The longitudinal speed of sound and minimum optical phonon frequency of crystals of two elements

The values in the table were not taken from experiment but calculated with PBEsol in CP2K: they gave the longitudinal speed of sound and minimum optical phonon frequency of 17 crystals of two elements.

\begin{tabular}{lrr}
\hline
crystal & longitudinal speed of sound (km/s) & min. optical phonon at Γ (cm⁻¹) \\
\hline
ZnTe (wurtzite) & 3.82 & 37 \\
InAs (wurtzite) & 3.98 & 37 \\
AlMo (Cmmm) & 6.67 & 77 \\
GeTe (R3m) & 3.67 & 96 \\
PtS (P4\_2/mmc) & 4.33 & 106 \\
TaPt (P4/mmm) & 4.79 & 121 \\
PdSn2 (fluorite) & 3.72 & 127 \\
LiHf2 (I4/mmm) & 2.98 & 128 \\
In2Pt (antifluorite) & 3.72 & 140 \\
ZrAl2 (cubic Laves) & 7.33 & 158 \\
MnPt (P4/mmm) & 4.52 & 189 \\
NbMo2 (CdI2 type) & 6.29 & 205 \\
WB2 (P6/mmm) & 6.50 & 220 \\
AlN (wurtzite) & 10.44 & 236 \\
SiO2 (rutile) & 10.54 & 282 \\
HfB2 (P6/mmm) & 7.31 & 451 \\
TiB2 (P6/mmm) & 11.69 & 524 \\
\hline
\end{tabular}

As a rule, though not without exceptions, the crystals with the higher minimum optical phonon frequency were also those with the higher longitudinal speed of sound. This did not hold for In2Pt and AlMo. Although the minimum optical phonon frequency was higher for In2Pt (140 cm⁻¹) than for AlMo (77 cm⁻¹), the longitudinal speed of sound of In2Pt (3.72 km/s) was lower than that of AlMo (6.67 km/s). The 3 crystals that contain boron had a mean minimum optical phonon frequency of 398 cm⁻¹, against 138 cm⁻¹ for the rest.